### Crystals that contain germanium: band gaps

7 crystals that contain germanium. Columns: band gaps. Values calculated with TASK, run in GPAW 26.7.0. Geometry from a prior relaxation with LDA. Mean atomic mass is not a calculated result. It follows from the formula.

| crystal | structure | mean atomic mass (u) | band gap (eV) |
|---|---|---|---|
| MgZnGe2O6 | R3 | 33.1 | 4.905 |
| Ge3N4 | P6_3/m | 39.1 | 3.626 |
| GeS2 | I-42d | 45.6 | 3.115 |
| ZrHf2Ge3O9 | P4/mmm | 54.0 | 2.255 |
| TiGeC2 | P6_3mc | 36.1 | 1.810 |
| Sc2GeTe3Se | Imm2 | 89.2 | 0.501 |
| GeSb2Te3Se | Imm2 | 111.1 | 0.000 |

Crystals with a larger band gap mostly have a lower mean atomic mass. Exception: GeS2 has the larger band gap (3.115 eV vs 1.810 eV for TiGeC2), but its mean atomic mass is higher (45.6 u vs 36.1 u). MgZnGe2O6 has the largest band gap in the table, 4.905 eV. GeSb2Te3Se has the smallest, 0.000 eV.